We begin with a table of 14 crystals that contain magnesium, giving the density, volume per atom, formation energy and band gap of each as calculated with optB88-vdW in the program VASP 6.6.1.

| crystal | structure | density (g/cm³) | volume per atom (Å³) | formation energy (eV/atom) | band gap (eV) |
|---|---|---|---|---|---|
| MgSiP2 | I-42d | 2.250 | 21.1 | -0.49 | 1.45 |
| Mg4TeSe3 | P-43m | 3.392 | 28.3 | -1.24 | 2.13 |
| MgSiAsP | I2_12_12_1 | 2.923 | 22.5 | -0.41 | 1.37 |
| KMg9Co2 | P6/mmm | 2.205 | 23.6 | 0.07 | 0.00 |
| MgBe2P2 | P-3m1 | 2.413 | 14.4 | -0.58 | 0.80 |
| MgSb2O6 | C2/m | 5.326 | 12.6 | -1.81 | 1.11 |
| CaMg3 | Fm-3m | 1.829 | 25.6 | -0.07 | 0.00 |
| MgSiAs2 | I-42d | 3.497 | 24.0 | -0.34 | 1.32 |
| SrMg3 | Fm-3m | 2.378 | 28.0 | -0.04 | 0.00 |
| LaY4Mg5 | P4/mmm | 3.712 | 27.6 | -0.10 | 0.00 |
| Mg2AuAs | Heusler | 7.049 | 18.9 | -0.49 | 0.00 |
| MgP2O6 | C2/m | 3.004 | 11.2 | -2.37 | 4.89 |
| LiMgBi | half-Heusler | 5.045 | 26.4 | -0.48 | 0.51 |
| MgZn2 | cubic Laves | 5.187 | 16.5 | -0.12 | 0.00 |

The band gap and the formation energy broadly move in opposite directions: the crystals with a larger band gap are, for the most part, those with a lower formation energy. Compare MgSiAs2 with Mg2AuAs. The band gap of MgSiAs2 is larger (1.32 eV against 0.00 eV), while its formation energy is higher (-0.34 eV/atom against -0.49 eV/atom). The formation energy is highest for KMg9Co2 (0.07 eV/atom) and lowest for MgP2O6 (-2.37 eV/atom).